### Crystals of space group P2/m compared by Young's modulus and bulk modulus

For 9 crystals of space group P2/m, the Young's modulus and bulk modulus were computed with MACE-MPA-0, using MACE. The results are given in the table.

```
crystal       Young's modulus (GPa)  bulk modulus (GPa)
Y2Sc2AlInSb6                  69.28               54.92
Y2Sc2AlInAs6                  86.24               76.45
Y2Sc2AlInN6                  270.23              181.25
Mg8ZnCdO10                   219.67              147.93
Zr3Ti3V2C4N4                 376.70              258.99
Y2Sc2AlInP6                   92.48               88.57
Hg4Te2SeS                     36.77               51.68
Ti2TaNbMo4                   177.04              212.75
HgSnPb2Te4                    30.91               37.63
```

The bulk modulus and the Young's modulus tend to go together in this table: a higher bulk modulus usually comes with a higher Young's modulus. Compare Ti2TaNbMo4 with Y2Sc2AlInN6. Although Ti2TaNbMo4 has the higher bulk modulus (212.75 GPa versus 181.25 GPa), its Young's modulus of 177.04 GPa is lower than the 270.23 GPa of Y2Sc2AlInN6. The Young's modulus ranges from 30.91 GPa for HgSnPb2Te4 to 376.70 GPa for Zr3Ti3V2C4N4.